Computed formation energy, band gap and lattice parameter a of crystals of space group C2/m that contain oxygen

All values in this table were calculated with rSCAN, using VASP. It covers the formation energy, band gap and lattice parameter a of 8 crystals of space group C2/m that contain oxygen.

```
crystal    formation energy (eV/atom)  band gap (eV)    a (Å)
MgTa2O6                       -3.0948          4.929   9.8301
ScInO3                        -2.8071          3.538  11.9703
Li2AlGaO4                     -2.6235          5.674   9.6398
Mg2SiGeO6                     -2.5702          4.469   9.2011
AlInO3                        -2.5032          2.870  11.1653
Na2AlGaO4                     -2.4689          4.715  10.6909
GaInO3                        -1.9029          2.100  11.2402
AlGaAg2O4                     -1.7421          0.759  11.8423
```

Crystals with a larger band gap generally had a smaller lattice parameter a. The trend did not hold for MgTa2O6 compared with Mg2SiGeO6. Although MgTa2O6 had the larger band gap (4.929 eV versus 4.469 eV), its lattice parameter a (9.8301 Å) was larger than that of Mg2SiGeO6 (9.2011 Å). A mean lattice parameter a of 11.4586 Å was found for the 3 crystals that contain indium, compared with 10.2408 Å for the remainder. The lattice parameter a was largest for ScInO3 (11.9703 Å) and smallest for Mg2SiGeO6 (9.2011 Å).